Each of the 18 crystals that contain selenium in the table has its density, volume per atom and band gap from a calculation with MS-B86bl, run in VASP.

| crystal | density (g/cm³) | volume per atom (Å³) | band gap (eV) |
|---|---|---|---|
| PbSe (CsCl type) | 8.93 | 26.60 | 0.00 |
| AlSe (rock salt) | 4.37 | 20.12 | 0.00 |
| Pr2SeO2 (P-3m1) | 6.70 | 19.48 | 0.00 |
| CdSe (rock salt) | 6.81 | 23.33 | 0.00 |
| InSe (rock salt) | 6.32 | 25.44 | 0.00 |
| GaCuSe2 (I-42d) | 5.44 | 22.22 | 0.25 |
| AlInSe2 (Pmmn) | 4.90 | 25.38 | 0.29 |
| SnPbTeSe (Pm) | 6.81 | 32.44 | 0.42 |
| Ga2Cu2Se3S (C2) | 5.21 | 21.33 | 0.43 |
| SnPbSe2 (R3m) | 6.75 | 29.75 | 0.65 |
| Ga2Cu2SeS3 (C2) | 4.66 | 19.69 | 0.80 |
| CdSe (R3m) | 5.38 | 29.51 | 0.87 |
| Zn3Te2Se (Imm2) | 5.46 | 26.87 | 1.25 |
| SrSe (CsCl type) | 4.86 | 28.46 | 1.84 |
| MgSe (rock salt) | 4.10 | 20.91 | 2.29 |
| Ba3SeS2 (P-3m1) | 4.39 | 35.01 | 2.53 |
| Ca3SeS2 (P-3m1) | 2.91 | 25.07 | 2.70 |
| Sr3SeS2 (P-3m1) | 3.79 | 29.63 | 2.82 |

In the series Ca3SeS2 2.70 eV, Sr3SeS2 2.82 eV, Ba3SeS2 2.53 eV, only one element changes, moving down its group, yet the band gap goes up at some steps and down at others. Crystals with a higher density mostly have a smaller band gap. Compare Zn3Te2Se with AlSe: a higher density for Zn3Te2Se (5.46 g/cm³ against 4.37 g/cm³) comes with a larger band gap (1.25 eV against 0.00 eV). Another exception: SnPbSe2 has a higher density than GaCuSe2 (6.75 g/cm³ against 5.44 g/cm³), yet its band gap is larger, 0.65 eV compared with 0.25 eV. Averaged over the 5 crystals that contain sulfur, the band gap is 1.86 eV. For the remaining crystals it is 0.60 eV.